## Results for crystals of space group Amm2: densities of states near the Fermi level

The following table lists 6 crystals of space group Amm2 together with their densities of states near the Fermi level, values that were obtained from HSE06 calculations carried out in the unnamed code. The calculations start from crystal structures that had already been relaxed with r2SCAN. The mean atomic mass listed in the table is not a result of the calculations but follows directly from the chemical formula.

| crystal | DOS within 0.2 eV of the Fermi level (states/eV per atom) | mean atomic mass (u) |
|---|---|---|
| TiNb2CN2 | 0.550 | 46 |
| TiAl4Co | 0.409 | 36 |
| TaNb2CN2 | 0.380 | 68 |
| Nb2VCN2 | 0.368 | 46 |
| WMoSi2Ge2 | 0.059 | 80 |
| Nb2WCN2 | 0.044 | 68 |

In most cases, a crystal whose mean atomic mass is higher than that of another has the lower density of states near the Fermi level of the two, though some pairs depart from this pattern. The comparison between TiNb2CN2 and TiAl4Co does not fit this picture. The mean atomic mass of TiNb2CN2 is 46 u, higher than the 36 u of TiAl4Co, but the density of states near the Fermi level of TiNb2CN2 is higher, at 0.550 states/eV per atom compared with 0.409 states/eV per atom. Of all the crystals listed, TiNb2CN2 shows the highest density of states near the Fermi level (0.550 states/eV per atom), while the lowest density of states near the Fermi level belongs to Nb2WCN2 (0.044 states/eV per atom).